Outward shift of the neighbours, maximum shift of a host atom and defect formation energy in a set of point defects in crystals that contain titanium

Below are outward shift of the neighbours, maximum shift of a host atom and defect formation energy for 9 point defects in crystals that contain titanium. They come from calculations with SevenNet-l3i5, carried out in SevenNet.

| crystal | crystal structure | defect | mean outward shift of neighbours (Å) | max. shift of a host atom (Å) | defect formation energy (eV) |
|---|---|---|---|---|---|
| Mg2TiGeO6 | R3 | Mg-on-Ge antisite, cell of 40 atoms | 0.130 | 0.160 | 1.160 |
| NaSr2LaTi4O12 | P-42m | Ti vacancy, cell of 39 atoms | 0.107 | 0.283 | 14.235 |
| Ti2CN | P-3m1 | C vacancy (site 2 of 2), cell of 47 atoms | 0.105 | 0.106 | 0.910 |
| Hf4TiN5 | I4/mmm | Hf vacancy (site 2 of 2), cell of 49 atoms | 0.101 | 0.125 | 2.365 |
| HfTi2GeO8 | C222 | O vacancy (next to 1 Ge, 1 Hf and 1 Ti), cell of 35 atoms | 0.049 | 0.438 | 4.301 |
| TiCoNiSi6 | P3m1 | Si vacancy (next to 1 Co, 3 Ni and 6 Si), cell of 35 atoms | -0.028 | 0.141 | 1.559 |
| Zr2HfTiO8 | I-4 | Hf-on-Zr antisite (4-fold site), cell of 24 atoms | -0.029 | 0.030 | -0.578 |
| TiTaAl4 | Amm2 | Al vacancy (site 3 of 4), cell of 35 atoms | -0.030 | 0.089 | 2.197 |
| TiPt | Pmma | Pt vacancy, cell of 31 atoms | -0.031 | 0.096 | 0.807 |

The maximum shift of a host atom is largest for the O vacancy in HfTi2GeO8, with 0.438 Å, and smallest for the Hf-on-Zr antisite in Zr2HfTiO8, with 0.030 Å. In most pairs of crystals, the one with the higher defect formation energy also has the larger maximum shift of a host atom.

Compare the Hf vacancy in Hf4TiN5 and the Mg-on-Ge antisite in Mg2TiGeO6: defect formation energy 2.365 eV and 1.160 eV, maximum shift of a host atom 0.125 Å and 0.160 Å. Here the crystal with the higher defect formation energy has the smaller maximum shift of a host atom, against the trend. Taking the 4 crystals that contain oxygen separately, their mean maximum shift of a host atom comes to 0.228 Å, while the others average 0.111 Å. For the defect energies, the defects are neutral and the pure elements serve as the source and sink of atoms.